The table lists the band gap and mean nearest-neighbour distance of 9 crystals that contain sodium, calculated with r2SCAN in the unnamed code. The mean atomic mass is not a calculated result. It follows from the chemical formula.

| crystal | band gap (eV) | mean atomic mass (u) | mean nearest-neighbour distance (Å) |
|---|---|---|---|
| KNaTa2S6 (P4/mmm) | 0.000 | 61.63 | 2.608 |
| NaSr (CsCl type) | 0.000 | 55.30 | 3.933 |
| NaHgP (P4/nmm) | 0.000 | 84.85 | 2.804 |
| Na3Sb (P6_3/mmc) | 0.983 | 47.68 | 3.117 |
| NaMgSb (P6_3mc) | 1.284 | 56.35 | 2.905 |
| NaLiS2 (P6_3/mmc) | 1.664 | 23.51 | 2.471 |
| NaRhO2 (R-3m) | 1.725 | 39.47 | 2.144 |
| Na2S (P6_3/mmc) | 2.477 | 26.01 | 2.824 |
| Na2La2Zr3O10 (I4/mmm) | 3.854 | 44.56 | 2.108 |

Most crystals with a larger band gap show a lower mean atomic mass. The tendency does not hold for Na2La2Zr3O10 and NaLiS2. Although Na2La2Zr3O10 has the larger band gap, 3.854 eV against 1.664 eV, its mean atomic mass of 44.56 u is higher than the 23.51 u of NaLiS2.